# Crystals of space group P4/mmm that contain oxygen compared by mean nearest-neighbour distance and density

Listed here are 10 crystals of space group P4/mmm that contain oxygen with their mean nearest-neighbour distance and density, all calculated at the PBE level using VASP.

```
crystal     mean nearest-neighbour distance (Å)  density (g/cm³)
YAlBi2O6                                   2.12              7.7
TaBrO2                                     2.12              6.1
LaCuMo2O6                                  2.13              6.6
CsNdTi2O6                                  2.14              6.1
SbBrO2                                     2.15              4.6
Ba2SrTi3O9                                 2.16              5.6
CsLaSb2O7                                  2.16              5.8
Nb3SnPb2O9                                 2.20              7.8
Ba2SrHf3O9                                 2.25              7.9
Ba2SrZr3O9                                 2.27              5.8
```

The mean nearest-neighbour distance and the density do not appear to be related here in any clear way. In Ba2SrTi3O9 5.6 g/cm³, Ba2SrZr3O9 5.8 g/cm³, Ba2SrHf3O9 7.9 g/cm³, where one element moves down its group, the density goes up at every step.